### Effective electron mass, band gap and effective hole mass across a set of crystals that contain gallium

We calculated the effective electron mass, band gap and effective hole mass of 7 crystals that contain gallium with LDA, running the calculations in GPAW 26.7.0. The table gathers the results. The structures used here were relaxed beforehand with r2SCAN+D3(BJ), another method. The mean atomic mass was not calculated in the usual sense. You can get it from the formula alone.

| crystal | electron mass (mₑ) | band gap (eV) | hole mass (mₑ) | mean atomic mass (u) |
|---|---|---|---|---|
| GaInSe2 (P-3m1) | 0.1 | 0.30 | 0.1 | 85.62 |
| Ga7InSe7S (P3m1) | 0.1 | 0.68 | 0.2 | 74.23 |
| GaInSeS2 (Cmc2_1) | 0.2 | 1.25 | 0.8 | 65.53 |
| GaSe (R3m) | 0.1 | 0.74 | 0.2 | 74.35 |
| Ga3InSe4 (P3m1) | 0.1 | 0.48 | 0.2 | 79.98 |
| Ga6Te2Se3S (Cm) | 0.1 | 0.66 | 0.3 | 78.54 |
| Ga3InS4 (P3m1) | 0.2 | 1.10 | 0.4 | 56.53 |

The largest effective hole mass belongs to GaInSeS2 (0.8 mₑ), the smallest to GaInSe2 (0.1 mₑ). Sort the rows by effective hole mass and the effective electron mass mostly climbs along with it, so a larger effective hole mass usually means a larger effective electron mass. The 4 crystals that contain sulfur have a mean effective hole mass of 0.4 mₑ. For the others the mean is 0.2 mₑ.